The table lists maximum atomic spin moment and band gap for 13 sheets that contain chromium, all calculated with HSE06 in VASP. The crystal structures were relaxed beforehand with another method, rev-vdW-DF2.

```
crystal                     form  max. spin moment of an atom (μB)  band gap (eV)
CrBr3                   2 layers                              3.11           2.96
CrPCl      turned 180°, P over P                              2.89           0.81
CrPt3Se8                2 layers                              3.12           0.00
Cr2TeSe2            single layer                              3.35           0.53
CrSBr               single layer                              3.09           1.94
CrPSe4              single layer                              3.15           1.16
CrTe2                   2 layers                              3.20           0.00
NbCrTe4             single layer                              3.23           0.00
CrClO               single layer                              2.91           3.38
HfCrTe2S2               2 layers                              3.03           0.00
CrPI                single layer                              3.00           0.00
CrGaS2Br2               2 layers                              3.08           1.49
NbCrSe4             single layer                              3.06           0.00
```

The maximum atomic spin moment does not follow the band gap in any clear way across these crystals. A mean maximum atomic spin moment of 3.20 μB belongs to the 4 crystals that contain tellurium. For the remaining crystals it is 3.05 μB.